Computed density of states near the Fermi level and substitution energy of hafnium-doped crystals that contain aluminium

We compute the density of states near the Fermi level and substitution energy of 8 hafnium-doped crystals that contain aluminium with PBEsol, using GPAW 26.7.0, and collect the results in the table.

```
crystal     crystal structure                                                               defect  DOS within 0.4 eV of the Fermi level (states/eV per atom)  substitution energy (eV)
TaAl3                  I4/mmm                                           Hf-doped, cell of 36 atoms                                                      0.211                     -0.27
Ti3NbAl2C2               P3m1                                           Hf-doped, cell of 32 atoms                                                      0.396                      0.09
TiAl2                I4_1/amd                                           Hf-doped, cell of 24 atoms                                                      0.439                      0.10
TiAlCu2               Heusler                                           Hf-doped, cell of 32 atoms                                                      0.448                     -0.02
TiAl3                    C2/m                                           Hf-doped, cell of 24 atoms                                                      0.577                      0.20
Ti3AlC                  Pm-3m                                           Hf-doped, cell of 40 atoms                                                      0.639                      0.39
TiAlCoAg                 P4mm  Hf-doped, −3.6% biaxial strain in the (001) plane, cell of 32 atoms                                                      0.743                      0.21
Nb3Al                   Pm-3n                                           Hf-doped, cell of 32 atoms                                                      1.237                      0.10
```

- Where the density of states near the Fermi level is higher, the substitution energy is usually higher too.
- One exception involves Hf-doped Nb3Al and Hf-doped Ti3AlC. The density of states near the Fermi level of Hf-doped Nb3Al is higher (1.237 states/eV per atom against 0.639 states/eV per atom), but its substitution energy is lower (0.10 eV against 0.39 eV).
- At 0.39 eV, the substitution energy of Hf-doped Ti3AlC exceeds that of every other crystal here, and at -0.27 eV, the substitution energy of Hf-doped TaAl3 falls below all the rest.

The energies given are for neutral defects and for exchange of atoms with the pure elements.